**Computed minimum direct gap and maximum zone-centre phonon frequency without LO shift of crystals of three elements**

This table gives computed minimum direct gap and maximum zone-centre phonon frequency without LO shift for 10 crystals of three elements. The calculations used PBEsol as implemented in VASP 6.6.1. The calculations do not produce the mean atomic mass. We obtain it from the formula of each crystal.

```
crystal	minimum direct gap (eV)	max. phonon at Γ, no LO shift (cm⁻¹)	mean atomic mass (u)
CaHfN2 (R-3m)	1.16	622.52	61.65
KNbO3 (R3m)	2.99	567.59	36.00
GaCuS2 (P6_3/mmc)	0.54	460.36	49.35
BaTa2O6 (Pbam)	3.48	825.18	66.14
NaTaSe3 (R3c)	0.61	276.90	88.17
Ba6GeO8 (Fm-3m)	0.90	453.13	68.31
LiAsO3 (R-3c)	2.38	881.31	25.97
Cu2CN2 (I4/mmm)	1.27	1973.29	33.42
Ge2N2O (Imm2)	3.07	873.73	37.85
SrSnO3 (R-3c)	2.06	732.80	50.87
```

A higher mean atomic mass usually goes with a lower maximum zone-centre phonon frequency without LO shift in this set. BaTa2O6 and KNbO3 form an exception. BaTa2O6 leads in mean atomic mass, with 66.14 u against 36.00 u. Its maximum zone-centre phonon frequency without LO shift is higher nonetheless, with 825.18 cm⁻¹ against 567.59 cm⁻¹. Cu2CN2 has the highest maximum zone-centre phonon frequency without LO shift in the table, at 1973.29 cm⁻¹. NaTaSe3 has the lowest, at 276.90 cm⁻¹. For the 3 crystals that contain nitrogen, the maximum zone-centre phonon frequency without LO shift averages 1156.51 cm⁻¹. For the others, it averages 599.61 cm⁻¹.